### Crystals of 5 elements: mean nearest-neighbour distance and density

Here we compare 9 crystals of 5 elements. For each, the table gives the mean nearest-neighbour distance and density. These were calculated with SevenNet-0+D3(BJ), using SevenNet. Keep one limit in mind. Such calculations cannot show that every crystal here can be made. Some have only been described on paper.

```
crystal         structure  mean nearest-neighbour distance (Å)  density (g/cm³)
Bi4Sb4Te5SeS6          Pm                                 2.81             6.73
BaSrZrSnO6       P4_2/mmc                                 2.24             6.12
MgCdGeSnO6             R3                                 1.99             6.11
BaSrZrTiO6          F-43m                                 2.17             5.62
Al2In4AsPN4            Cm                                 2.09             5.41
ScInSiGeO7             P1                                 1.76             4.53
Mg4SiGe2SnN8           P1                                 1.89             4.34
Li3AlMo2As2O14        P-1                                 1.80             4.10
CuSnH12N2O6           P-1                                 1.11             3.14
```

The density and the mean nearest-neighbour distance tend to go together. A higher density mostly comes with a larger mean nearest-neighbour distance. Compare MgCdGeSnO6 with BaSrZrTiO6. The density of MgCdGeSnO6 is higher, 6.11 g/cm³ against 5.62 g/cm³. But the mean nearest-neighbour distance of MgCdGeSnO6 is smaller, 1.99 Å against 2.17 Å.